The table lists phonon-limited resistivity at 300 K, volume per atom and basal-plane product of resistivity and mean free path for 9 crystals of space group P4/mmm that contain oxygen, all calculated with PBEsol in the unnamed plane-wave code.

```
crystal	resistivity from phonons at 300 K (μΩ cm)	volume per atom (Å³)	basal-plane product of resistivity and mean free path (×10⁻¹⁶ Ω m²)
CaCuO2	6	11.5	12.271
SrCuO2	10	12.9	13.503
SrAgO2	12	14.5	14.275
Zr2Hf2O	18	17.9	10.706
HfTiCO	19	10.8	7.566
ZrHfCO	21	12.0	8.722
Y2Sc2O	44	20.8	13.271
Lu2Y2O	53	22.3	13.153
La2Y2O	76	24.6	10.523
```

The phonon-limited resistivity at 300 K ranged from 6 μΩ cm for CaCuO2 to 76 μΩ cm for La2Y2O. In most pairs of crystals, the one with the higher phonon-limited resistivity at 300 K also had the larger volume per atom. HfTiCO and SrCuO2 did not fit the tendency. HfTiCO had the higher phonon-limited resistivity at 300 K, 19 μΩ cm against 10 μΩ cm, and still the smaller volume per atom, 10.8 Å³ against 12.9 Å³.